# Formation energies of crystals of space group C2/m

The table lists formation energies for 9 crystals of space group C2/m, calculated with PBE+D3(BJ) in GPAW. Mean atomic masses are taken from the formulas, not from the calculations.

```
crystal	formation energy (eV/atom)	mean atomic mass (u)
Hf3Te2SeS3	-1.3201	107.31
Hf3TaSe8	-1.1812	112.35
P4TeSeO4	-0.5766	39.45
ReMoSe2S2	-0.5686	84.04
TaSnSe4	-0.5686	102.59
PdPtSe2	-0.2110	114.86
P2S3	-0.1450	31.63
Sb2Te3	-0.0763	125.26
Sb4As3I3	0.0186	109.25
```

Formation energy ranges from −1.3201 eV/atom for Hf3Te2SeS3 to 0.0186 eV/atom for Sb4As3I3. The data show no clear dependence of formation energy on mean atomic mass. The 6 crystals that contain selenium have a mean formation energy of −0.7377 eV/atom, the others one of −0.0676 eV/atom. Similar mean atomic mass, different formation energy: Hf3Te2SeS3 (107.31 u, −1.3201 eV/atom) and Sb4As3I3 (109.25 u, 0.0186 eV/atom). Whether each crystal can be synthesized is not established by these calculations, and some are known only on paper.